The electron affinity and ionisation energy of 8 films that contain arsenic were calculated with PBE. The program was VASP. The results are in the table.

```
crystal	crystal structure	film	electron affinity (eV)	ionisation energy (eV)
Al2GaAs3(100)	Imm2	4.1 Å	3.672	5.49
AlGa2Sb2As(11-20)	P3m1	8.6 Å	3.932	4.77
AlBSbAs(11-20)	R3m	3.9 Å	4.056	5.18
GaIn2SbAs2(010)	Imm2	13.1 Å	4.131	4.56
In5As4P(11-20)	R3m	6.5 Å	4.381	4.97
AlAs(110)	zinc blende	10.0 Å	4.508	5.32
TlAs(110)	zinc blende	11.2 Å	4.560	4.61
BAs(110)	zinc blende	10.2 Å	4.728	5.15
```

The ionisation energy ranges from 4.56 eV for GaIn2SbAs2(010) to 5.49 eV for Al2GaAs3(100). Compare the ionisation energy with the electron affinity. No clear pattern appears. The mean ionisation energy is 5.19 eV for the 4 crystals that contain aluminium. For the others it is 4.82 eV.